### Calculated ionisation energy, minimum direct gap, surface energy and mean nearest-neighbour distance of films with (11-20) faces

For 20 films with (11-20) faces, the ionisation energy, minimum direct gap, surface energy and mean nearest-neighbour distance were calculated with PBEsol in VASP 6.6.1, and the results are collected in the table.

| crystal | crystal structure | film | ionisation energy (eV) | minimum direct gap (eV) | surface energy (J/m²) | mean nearest-neighbour distance (Å) |
|---|---|---|---|---|---|---|
| MgSiN2(11-20) | P3m1 | 9.3 Å | 4.7 | 1.71 | 0.95 | 1.769 |
| TaCuO3(11-20) | R-3c | 10.3 Å | 5.8 | 1.27 | 0.93 | 1.892 |
| BaTaSbO6(11-20) | P312 | 10.7 Å | 7.2 | 2.52 | 0.98 | 2.014 |
| AlB4As5(11-20) | R3m | 3.5 Å | 5.5 | 1.48 | 0.84 | 2.018 |
| Rb4PdPtC4(11-20) | P-3m1 | 10.7 Å | 2.3 | 1.04 | 0.33 | 2.076 |
| ZnHgS2(11-20) | P3m1 | 3.9 Å | 6.1 | 2.22 | 0.23 | 2.296 |
| GaBSb2(11-20) | P3m1 | 4.0 Å | 5.1 | 0.94 | 0.47 | 2.296 |
| Zn2SeS(11-20) | R3m | 5.8 Å | 5.8 | 2.20 | 0.48 | 2.303 |
| Al2GaP3(11-20) | P3m1 | 9.7 Å | 5.6 | 1.10 | 0.96 | 2.340 |
| MgZnCd2S4(11-20) | P3m1 | 4.0 Å | 6.3 | 2.79 | 0.38 | 2.354 |
| MgZnHgS3(11-20) | P3m1 | 7.9 Å | 6.0 | 1.85 | 0.39 | 2.356 |
| CaMgS2(11-20) | R-3m | 3.8 Å | 5.1 | 2.64 | 0.73 | 2.459 |
| Cd5SeS4(11-20) | R3m | 8.3 Å | 5.9 | 1.59 | 0.39 | 2.486 |
| AlGaSbAs(11-20) | R3m | 10.5 Å | 4.8 | 0.57 | 0.59 | 2.503 |
| GeSnTeS(11-20) | R3m | 8.2 Å | 4.7 | 0.78 | 0.28 | 2.575 |
| GaAlSb2(11-20) | P3m1 | 4.3 Å | 5.2 | 1.36 | 0.49 | 2.609 |
| NaYbS2(11-20) | R-3m | 7.7 Å | 5.1 | 2.53 | 0.89 | 2.610 |
| NaInSe2(11-20) | R-3m | 9.9 Å | 4.9 | 0.99 | 0.45 | 2.703 |
| CdSnSb2(11-20) | P3m1 | 4.6 Å | 5.0 | 0.95 | 0.33 | 2.739 |
| GeSn2Te2Se(11-20) | P3m1 | 4.3 Å | 4.6 | 0.86 | 0.27 | 2.748 |

As a rule, the crystals with the higher ionisation energy are also those whose minimum direct gap is larger. The trend does not hold everywhere. Compared with CaMgS2(11-20), Cd5SeS4(11-20) has a higher ionisation energy (5.9 eV against 5.1 eV), but its minimum direct gap is smaller (1.59 eV against 2.64 eV). A mean minimum direct gap of 2.27 eV is found for the 4 crystals that contain zinc, against 1.40 eV for all other entries.